Crystals that contain arsenic: calculated effective hole mass, mean nearest-neighbour distance and effective electron mass

Below are effective hole mass, mean nearest-neighbour distance and effective electron mass for 11 crystals that contain arsenic. All numbers come from PBE+D4 calculations run in CP2K.

```
crystal             hole mass (mₑ)  mean nearest-neighbour distance (Å)  electron mass (mₑ)
AlGa2InAs4 (P-4m2)            0.07                                 2.49                0.03
Al4SbAs2P (Pmm2)              0.35                                 2.44                0.27
SrZnAsF (P4/nmm)              0.35                                 2.54                0.22
Al2Ga2As3P (Cm)               0.18                                 2.41                0.09
Al3Ga2InAs2P4 (Cm)            0.27                                 2.39                0.20
AlGa2SbAs2 (I-4m2)            0.08                                 2.51                0.03
Ga4AsP3 (P-43m)               0.17                                 2.38                0.16
Al3SbAs2 (Cm)                 0.22                                 2.49                0.11
Al6Sb3AsP2 (Pmm2)             0.24                                 2.50                0.27
Al2SbAs (Pmn2_1)              0.34                                 2.51                0.36
Al3GaSb2AsP (Pm)              0.17                                 2.47                0.17
```

Between Ga4AsP3 (2.38 Å) and SrZnAsF (2.54 Å) lies the whole spread of mean nearest-neighbour distance in this table. The mean nearest-neighbour distance and the effective hole mass do not follow each other in any clear way here.

Some of these crystals exist only on paper. Calculations like these cannot say which ones can be made.